11 point defects in crystals that contain oxygen listed. Their gap between filled and empty levels and maximum atomic spin moment were calculated with r2SCANh, run in the unnamed code. Note on geometry. Relaxed earlier with r2SCAN, a different method.

| crystal | crystal structure | defect | gap between filled and empty levels (eV) | max. spin moment of an atom (μB) |
|---|---|---|---|---|
| WO3 | P6/mmm | 11.1% Cu | 0.0 | 1.210 |
| ZrTi3O8 | Pm | Ti interstitial, cell of 25 atoms | 1.0 | 0.660 |
| CaMo2PbO8 | I-4 | H interstitial, cell of 25 atoms | 1.8 | 0.427 |
| MgMoO4 | C2/m | In-doped, cell of 24 atoms | 0.2 | 0.327 |
| LaYNb2O8 | C2 | Nb vacancy (site 2 of 2), cell of 23 atoms | 1.9 | 0.324 |
| CaMoO4 | I4_1/a | V-doped, cell of 48 atoms | 0.6 | 0.239 |
| Mg2SiO4 | spinel | In-doped, cell of 56 atoms | 0.7 | 0.233 |
| Na2MgC2O6 | R-3 | Cl-doped, cell of 44 atoms | 3.4 | 0.183 |
| CaO2 | C2/c | Na-doped, cell of 54 atoms | 0.3 | 0.127 |
| AlBO3 | R-3c | Zn-doped, cell of 40 atoms | 0.0 | 0.074 |
| NaCNO | R3m | Na vacancy, cell of 51 atoms | 0.0 | 0.045 |

No clear link between gap between filled and empty levels and maximum atomic spin moment in this table.